For 10 crystals of the ReO3 type, the mean nearest-neighbour distance and band gap given below were calculated at the LDA level using SIESTA.

| crystal | mean nearest-neighbour distance (Å) | band gap (eV) |
|---|---|---|
| AlF3 | 1.783 | 7.642 |
| ScF3 | 1.979 | 6.331 |
| InF3 | 2.056 | 3.582 |
| BiCl3 | 2.681 | 0.895 |
| WO3 | 1.892 | 0.401 |
| BH3 | 1.413 | 0.000 |
| WS3 | 2.306 | 0.000 |
| TlH3 | 1.937 | 0.000 |
| BiH3 | 2.066 | 0.000 |
| ReO3 | 1.861 | 0.000 |

The band gap and the mean nearest-neighbour distance of these crystals do not appear to be related in any systematic way. In terms of mean nearest-neighbour distance, BiCl3 (2.681 Å) and BH3 (1.413 Å) mark the two ends of the range.